Listed are 8 crystals that contain tin with their bulk modulus and longitudinal speed of sound, as calculated by PBE in the unnamed plane-wave code. The mean atomic mass follows directly from the formula of each crystal and is not a calculated result.

```
crystal    structure  bulk modulus (GPa)  mean atomic mass (u)  longitudinal speed of sound (km/s)
PdPtSn2        P-3m1              113.08                 134.7                               3.853
SnCO4           P2_1               60.75                  32.5                               4.894
SnO2        I4_1/amd              139.43                  50.2                               5.900
HfSnO4          C2/m              159.95                  60.2                               5.632
KLaSn2O6        Pmm2              128.51                  51.1                               6.173
Ge3Sn          P-4m2               50.88                  84.1                               4.304
ZrSnC2          P3m1              131.58                  58.5                               5.953
Mg2SiSnO6         R3              154.77                  29.1                               7.622
```

At the ends of the range of the longitudinal speed of sound stand Mg2SiSnO6 (7.622 km/s) and PdPtSn2 (3.853 km/s). Crystals with a higher mean atomic mass tend to have a lower longitudinal speed of sound, though not without exceptions. One departure from this is found for ZrSnC2 compared with SnCO4. The mean atomic mass is higher for ZrSnC2 (58.5 u against 32.5 u), but the longitudinal speed of sound is higher (5.953 km/s against 4.894 km/s).